**Band gap, volume per atom and density of crystals of space group R-3, calculated**

We calculated band gap, volume per atom and density for 10 crystals of space group R-3. The runs used SCAN in VASP. Results are in the table. The mean atomic mass is not a calculated result. It follows from the formula.

```
crystal    band gap (eV)  mean atomic mass (u)  volume per atom (Å³)  density (g/cm³)
In6TeO12            1.79                    53                 12.31             7.16
In6MoO12            2.66                    51                 12.29             6.94
VAuO3               0.56                    59                 12.05             8.16
La2ScAlO6           4.99                    45                 12.02             6.16
VAgO3               1.53                    41                 11.79             5.83
LaScB2O6            5.35                    30                 11.74             4.26
LiNbO3              4.16                    30                 11.25             4.36
LiSbO3              3.69                    35                 11.20             5.24
CaPtB2O6            2.84                    35                 10.61             5.52
VCuO3               0.70                    32                  9.83             5.49
```

Crystals with a higher mean atomic mass mostly have a larger volume per atom as well. Compare CaPtB2O6 and LaScB2O6. Mean atomic mass: 35 u and 30 u. Volume per atom: 10.61 Å³ and 11.74 Å³. So CaPtB2O6 has the higher mean atomic mass but the smaller volume per atom. In6TeO12 has the largest volume per atom in the table, at 12.31 Å³. VCuO3 has the smallest, at 9.83 Å³. The series VCuO3 9.83 Å³, VAgO3 11.79 Å³, VAuO3 12.05 Å³ replaces one element by the next one down its group. Each step raises the volume per atom.